Crystals that contain nickel and their calculated Fermi velocity and density of states near the Fermi level

The table summarizes the Fermi velocity and density of states near the Fermi level computed for 10 crystals that contain nickel, using the revPBE method as implemented in Quantum ESPRESSO 7.5. The geometries used here were obtained from an earlier relaxation with PBE. Mean atomic masses were obtained from the formulae rather than from the calculations.

\begin{tabular}{lrrr}
\hline
crystal & mean Fermi velocity (×10⁵ m/s) & DOS within 0.2 eV of the Fermi level (states/eV per atom) & mean atomic mass (u) \\
\hline
AlCoNi (half-Heusler) & 1.794 & 1.54 & 48.20 \\
Co2NiRu (Pmm2) & 2.357 & 1.19 & 69.41 \\
VNi2Sn (Heusler) & 2.189 & 1.08 & 71.76 \\
Co2NiIr (Pmm2) & 2.742 & 1.02 & 92.19 \\
VNiF (R3m) & 2.591 & 0.97 & 42.88 \\
Co2NiRh (Pmm2) & 2.828 & 0.97 & 69.87 \\
MnNi3 (Cu3Au type) & 2.787 & 0.95 & 57.75 \\
InNi (CsCl type) & 7.391 & 0.48 & 86.76 \\
AlNi (CsCl type) & 7.274 & 0.42 & 42.84 \\
NiSi2 (fluorite) & 6.905 & 0.30 & 38.29 \\
\hline
\end{tabular}

As a general tendency, crystals whose density of states near the Fermi level is higher have a lower Fermi velocity. One counterexample is found in InNi, whose density of states near the Fermi level is higher than that of NiSi2 (0.48 states/eV per atom against 0.30 states/eV per atom) while its Fermi velocity is higher (7.391 ×10⁵ m/s against 6.905 ×10⁵ m/s). The mean Fermi velocity is 2.430 ×10⁵ m/s for the 4 members that contain cobalt and 4.856 ×10⁵ m/s for the remainder of the set.